**Worked example with crystals of space group P4/nmm: mean nearest-neighbour distance, effective electron mass and density**

The table below lists the mean nearest-neighbour distance, effective electron mass and density of 9 crystals of space group P4/nmm, all calculated with r2SCAN in GPAW 26.7.0.

| crystal | mean nearest-neighbour distance (Å) | electron mass (mₑ) | density (g/cm³) |
|---|---|---|---|
| NaMnBi | 3.000 | 0.987 | 6.058 |
| PbBrCl | 2.905 | 0.533 | 5.942 |
| BaClF | 2.853 | 0.543 | 4.496 |
| NaAgSe | 2.824 | 0.134 | 4.954 |
| Li6SbAs | 2.728 | 0.373 | 3.078 |
| BaCdAsF | 2.725 | 0.255 | 6.036 |
| BaScGeF | 2.710 | 2.369 | 4.448 |
| CsCuCl2 | 2.645 | 0.339 | 4.017 |
| GeClF | 2.490 | 0.512 | 4.078 |

Looking down the column, NaMnBi has the highest density in the table (6.058 g/cm³), while Li6SbAs has the lowest (3.078 g/cm³). Next, compare mean nearest-neighbour distance and density. In this table, a larger mean nearest-neighbour distance usually goes along with a higher density. Not every pair follows it. Compare BaClF and BaCdAsF: the mean nearest-neighbour distance of BaClF is 2.853 Å, that of BaCdAsF is 2.725 Å, but for the density we find 4.496 g/cm³ for BaClF and 6.036 g/cm³ for BaCdAsF, so the density of BaClF is lower. Another counterexample comes from Li6SbAs and BaScGeF. If you look at the mean nearest-neighbour distance, Li6SbAs has the larger value (2.728 Å against 2.710 Å). Now look at the density. Here Li6SbAs has 3.078 g/cm³ and BaScGeF has 4.448 g/cm³, so the density of Li6SbAs is lower than that of BaScGeF. Even with almost the same mean nearest-neighbour distance, 2.728 Å for Li6SbAs and 2.710 Å for BaScGeF, these two crystals differ clearly in density, at 3.078 g/cm³ and 4.448 g/cm³.